The table covers 7 point defects in crystals that contain silicon. Each row gives the substitution energy, change in volume per atom, distance to the site's neighbours and density of states near the Fermi level as calculated with r2SCAN in the unnamed plane-wave code.

| crystal | crystal structure | defect | substitution energy (eV) | change in volume (%) | mean distance to neighbours (Å) | DOS within 0.4 eV of the Fermi level (states/eV per atom) |
|---|---|---|---|---|---|---|
| TiNbSi4 | F222 | Zr-doped, cell of 36 atoms | 0.18 | 1.4 | 2.892 | 0.255 |
| Nb2Si3C5 | P3m1 | N-doped, cell of 40 atoms | -1.89 | -0.4 | 1.976 | 0.315 |
| MnCo2Si | Heusler | Ga-doped, cell of 32 atoms | 0.95 | 0.5 | 2.468 | 0.337 |
| TiNb2MoSi8 | C222 | Ga-doped, cell of 24 atoms | 0.19 | 0.7 | 2.844 | 0.349 |
| Ti2TaVSi4 | Pmm2 | Pb-doped, cell of 32 atoms | 3.05 | 4.0 | 2.954 | 0.540 |
| LaSi2 | I4_1/amd | In-doped, cell of 30 atoms | 0.45 | 1.8 | 2.566 | 0.440 |
| HfTi3Si8 | C222 | Ge-doped, cell of 36 atoms | 0.25 | 0.5 | 2.717 | 0.340 |

There is a tendency for the substitution energy to be higher where the density of states near the Fermi level is higher. The trend breaks for Ga-doped TiNb2MoSi8 and Ga-doped MnCo2Si. Although Ga-doped TiNb2MoSi8 has the higher density of states near the Fermi level of the two (0.349 states/eV per atom and 0.337 states/eV per atom), its substitution energy is lower, at 0.19 eV against 0.95 eV. Of all entries, Pb-doped Ti2TaVSi4 has the highest density of states near the Fermi level (0.540 states/eV per atom), while the density of states near the Fermi level of Zr-doped TiNbSi4 is lowest (0.255 states/eV per atom).

The defects are neutral, and their energies are for atoms exchanged with the pure elements.